### Band gap and effective electron mass of crystals of space group R-3m

For 7 crystals of space group R-3m, the band gap and effective electron mass given here were computed with LDA, using GPAW 26.7.0. Structural relaxation was done separately, with r2SCAN, prior to the calculations reported here. The mean atomic mass in the table is not a calculated result but follows directly from the chemical formula.

```
crystal      mean atomic mass (u)  band gap (eV)  electron mass (mₑ)
K2SrC2O6                    25.98           3.67               0.678
YAgO2                       57.19           2.45               0.594
CsLaS2                      83.98           2.30               0.572
Ca3LiMgB3N6                 19.14           2.00               0.398
Sn2SeO3                     60.73           1.53               0.266
LiTaN2                      53.98           1.13               0.526
RbTaN2                      73.61           0.89               0.433
```

The largest band gap in the set belongs to K2SrC2O6 (3.67 eV), and the smallest belongs to RbTaN2 (0.89 eV). The band gap and the effective electron mass move largely in step, and a larger effective electron mass is found mostly among the crystals whose band gap is larger.

Compare Ca3LiMgB3N6 with LiTaN2. The former has the larger band gap, 2.00 eV against 1.13 eV, but its effective electron mass is smaller, 0.398 mₑ against 0.526 mₑ. Separating out the 3 crystals that contain nitrogen gives a mean band gap of 1.34 eV for that group and 2.49 eV for the remainder.